**Crystals that contain platinum compared by density of states near the Fermi level, Fermi velocity and volume per atom**

Calculations with PBEsol in VASP give the density of states near the Fermi level, Fermi velocity and volume per atom shown here. The set holds 10 crystals that contain platinum. The mean atomic mass is not a calculated result. It follows from the formula.

```
crystal            DOS within 0.2 eV of the Fermi level (states/eV per atom)  mean Fermi velocity (×10⁵ m/s)  mean atomic mass (u)  volume per atom (Å³)
Ni2PdPt (I-4m2)                                                          1.5                           2.505                104.72                  12.7
LiLu2Pt (Heusler)                                                        0.7                           3.170                137.99                  19.6
MnAlPt2 (Heusler)                                                        0.5                           6.226                118.02                  14.3
NiPtRu2 (P-6m2)                                                          1.2                           3.108                113.98                  13.2
TiNiPtRu (P4mm)                                                          1.1                           2.115                100.68                  13.5
CdAuPdPt (P2/m)                                                          0.5                           5.842                152.72                  16.2
CdFePtPb (P4mm)                                                          1.0                           2.618                142.63                  17.8
PtTe (rock salt)                                                         0.5                          11.326                161.34                  20.8
PtW3 (Cu3Au type)                                                        0.7                           6.309                186.65                  15.4
AlCu2Pt (Heusler)                                                        0.3                          10.298                 87.29                  13.0
```

Compare the two ends. PtTe shows the largest volume per atom, 20.8 Å³. Ni2PdPt shows the smallest volume per atom, 12.7 Å³. In most cases, the volume per atom is larger when the mean atomic mass is higher. This is a tendency, not a law. Take PtW3 and LiLu2Pt. PtW3 has the higher mean atomic mass, 186.65 u against 137.99 u. But its volume per atom is smaller, 15.4 Å³ against 19.6 Å³. Of the crystals listed, 3 contain nickel. On average their volume per atom is 13.1 Å³, against 16.7 Å³ for the rest.

A caution: some of these crystals exist only on paper. Calculations of this kind do not show which ones can be made.